### Density of states near the Fermi level and mean nearest-neighbour distance of crystals of space group C2/m that contain selenium: calculated values

Below, 16 crystals of space group C2/m that contain selenium are listed together with their density of states near the Fermi level and mean nearest-neighbour distance, which were obtained from PBE+D3(BJ) calculations in VASP.

| crystal | DOS within 0.2 eV of the Fermi level (states/eV per atom) | mean nearest-neighbour distance (Å) |
|---|---|---|
| PdPtSe2 | 0.56 | 2.4386 |
| TaSe2 | 0.42 | 2.5568 |
| HfVSe4 | 0.48 | 2.5514 |
| AuSe | 0.17 | 2.4788 |
| ScNbSe2S2 | 0.22 | 2.5190 |
| TiSeS | 0.22 | 2.4451 |
| NbPt2Se6 | 0.61 | 2.5429 |
| Ti2NbSe6 | 0.45 | 2.5502 |
| HfNbSe4 | 0.42 | 2.6177 |
| ZrSn2Se6 | 0.14 | 2.7046 |
| HgSe3N | 0.38 | 2.0554 |
| Ga2Te2Se | 0.34 | 2.5991 |
| HfTaSe4 | 0.35 | 2.6130 |
| VPtSe2S2 | 0.40 | 2.4297 |
| NbPtSe4 | 0.63 | 2.5577 |
| Ta2PdSe6 | 0.16 | 2.5316 |

The mean nearest-neighbour distance ranges from 2.0554 Å for HgSe3N to 2.7046 Å for ZrSn2Se6. No consistent trend of the density of states near the Fermi level with the mean nearest-neighbour distance could be identified in the table. When one element is replaced by heavier members of its group, the mean nearest-neighbour distance varies without a consistent direction: HfVSe4 2.5514 Å, HfNbSe4 2.6177 Å, HfTaSe4 2.6130 Å. For NbPt2Se6 and Ta2PdSe6, the mean nearest-neighbour distances of 2.5429 Å and 2.5316 Å are close, whereas the densities of states near the Fermi level, 0.61 states/eV per atom and 0.16 states/eV per atom, are not.